The following table reports the surface energy and band gap of 10 films with (11-20) faces. All values were computed at the PBE level with GPAW 26.7.0.

| crystal | crystal structure | film | surface energy (J/m²) | band gap (eV) |
|---|---|---|---|---|
| ZrHfN2(11-20) | P-6m2 | 6.3 Å | 2.417 | 0.0 |
| Zn3Ag(11-20) | P-6m2 | 4.3 Å | 0.885 | 0.0 |
| ScTaC2(11-20) | R-3m | 9.6 Å | 3.079 | 0.0 |
| Be(11-20) | hcp | 3.4 Å | 2.113 | 0.0 |
| InAlSb2(11-20) | R3m | 11.4 Å | 0.427 | 0.6 |
| Ga3SbAs2(11-20) | P3m1 | 10.4 Å | 0.470 | 0.7 |
| ZnSiN2(11-20) | R3m | 6.2 Å | 1.035 | 1.4 |
| Cd2TeSe(11-20) | P3m1 | 9.1 Å | 0.171 | 1.5 |
| ZnSiP2(11-20) | P3m1 | 3.8 Å | 0.396 | 1.5 |
| AlBN2(11-20) | R3m | 5.7 Å | 0.604 | 2.6 |

As a rule, though not without exceptions, crystals whose surface energy is higher have a smaller band gap. One departure from the trend involves ZnSiN2(11-20) and InAlSb2(11-20): ZnSiN2(11-20) has the higher surface energy of the two (1.035 J/m² versus 0.427 J/m²) but the larger band gap (1.4 eV versus 0.6 eV). Among the crystals considered, ScTaC2(11-20) has the highest surface energy (3.079 J/m²) and Cd2TeSe(11-20) the lowest (0.171 J/m²).